With MACE-MPA-0 in MACE, the shear modulus and longitudinal speed of sound were calculated for 9 crystals of space group I4_1/a. The table collects the results. No calculation is needed for the mean atomic mass, which follows from the formula alone.

```
crystal  shear modulus (GPa)  mean atomic mass (u)  longitudinal speed of sound (km/s)
In4Au                    8.4                   131                                2.46
Au2PbO4                 32.6                    95                                3.18
SrWS4                   15.3                    67                                3.78
BaTeO4                  24.5                    55                                4.21
CeAsO4                  43.6                    47                                5.51
NbO2                    68.3                    42                                7.30
NbAlO4                  40.5                    31                                6.80
ScAsO4                  57.5                    31                                7.00
K2Si2O5                 26.3                    24                                6.58
```

Of all entries, NbO2 has the highest longitudinal speed of sound (7.30 km/s) and In4Au the lowest (2.46 km/s). On the whole, longitudinal speed of sound and mean atomic mass move in opposite directions: where the longitudinal speed of sound is higher, the mean atomic mass tends to be lower. Against this tendency, NbO2 has a higher longitudinal speed of sound than K2Si2O5 (7.30 km/s against 6.58 km/s) but a higher mean atomic mass (42 u against 24 u).